### Copper interstitials: calculated defect formation energy, maximum gap near the Fermi level and maximum shift of a host atom

The table below lists the defect formation energy, maximum gap near the Fermi level and maximum shift of a host atom of 13 copper interstitials, all calculated with r2SCAN in the unnamed code.

```
crystal     crystal structure                                                                     defect  defect formation energy (eV)  max. gap near the Fermi level (eV)  max. shift of a host atom (Å)
In5AgSe4S4              P-42m                                          Cu interstitial, cell of 29 atoms                          0.59                               0.339                           3.92
Pb7TeSeS5                 R3m                                          Cu interstitial, cell of 43 atoms                          1.27                               0.752                           0.25
BaSrCd4P4                C2/m                                          Cu interstitial, cell of 31 atoms                          1.89                               0.805                           0.24
KBiS2                    R-3m                                          Cu interstitial, cell of 29 atoms                          1.92                               1.581                           0.24
Ga2AsP                     Pm                                          Cu interstitial, cell of 25 atoms                          2.30                               0.669                           0.05
MgZnCd2S4                  Pm                                          Cu interstitial, cell of 33 atoms                          2.60                               1.742                           0.20
Os3Sn15O14                 Cm                                          Cu interstitial, cell of 33 atoms                          2.61                               1.713                           0.24
AlGa3In4N8                 Cm                                          Cu interstitial, cell of 33 atoms                          3.82                               1.003                           0.69
YNbO4                    P2/c                                          Cu interstitial, cell of 25 atoms                          4.11                               1.716                           0.16
LaYTa2O8                   C2                                          Cu interstitial, cell of 25 atoms                          4.38                               1.828                           0.20
YSc5In2N8                 R3m                                          Cu interstitial, cell of 49 atoms                          4.84                               1.038                           0.40
GaAlN2                   P3m1  Cu interstitial, +2% biaxial strain in the (0001) plane, cell of 33 atoms                          6.15                               2.598                           0.12
AlGa2N3                    Cm                                          Cu interstitial, cell of 37 atoms                          6.60                               2.621                           0.16
```

Crystals with a larger maximum gap near the Fermi level mostly had a higher defect formation energy as well. The tendency did not hold for the Cu interstitial in MgZnCd2S4 and the Cu interstitial in YSc5In2N8. Although the maximum gap near the Fermi level of the Cu interstitial in MgZnCd2S4 was larger (1.742 eV, compared with 1.038 eV), its defect formation energy came out lower (2.60 eV, compared with 4.84 eV). A further deviation appeared when the Cu interstitial in BaSrCd4P4 was compared with the Cu interstitial in Ga2AsP. The defect formation energy of the Cu interstitial in BaSrCd4P4 came out lower (1.89 eV against 2.30 eV), although the Cu interstitial in BaSrCd4P4 had the larger maximum gap near the Fermi level (0.805 eV against 0.669 eV). Averaged over the 4 crystals that contain nitrogen, the defect formation energy was 5.35 eV. For the other crystals, the mean was 2.41 eV.

The defect energies were for neutral defects, with atoms added or removed by exchange with the pure elements.